For 10 sheets that contain tin, band gap and mean nearest-neighbour distance were calculated with PBE+D3, using CP2K 2026.2. The table gives the results.

| crystal | form | band gap (eV) | mean nearest-neighbour distance (Å) |
|---|---|---|---|
| BaSnF4 | 2 layers | 3.54 | 2.370 |
| ZnSnO2 | single layer | 1.98 | 2.087 |
| CdSnO2 | single layer | 1.73 | 2.236 |
| ZnSnBr6 | 3 layers | 1.66 | 2.647 |
| ZnSn3O4 | 2 layers | 1.49 | 2.133 |
| Sn2Se3S | single layer | 0.79 | 2.695 |
| SnSeS | 4 layers | 0.68 | 2.667 |
| SnSe2 | 3 layers | 0.64 | 2.756 |
| SnO | 4 layers | 0.47 | 2.269 |
| CuSnO2 | 2 layers | 0.00 | 2.045 |

BaSnF4 has the largest band gap in the table, 3.54 eV. CuSnO2 has the smallest, 0.00 eV. In this table, mean nearest-neighbour distance and band gap show no clear relation.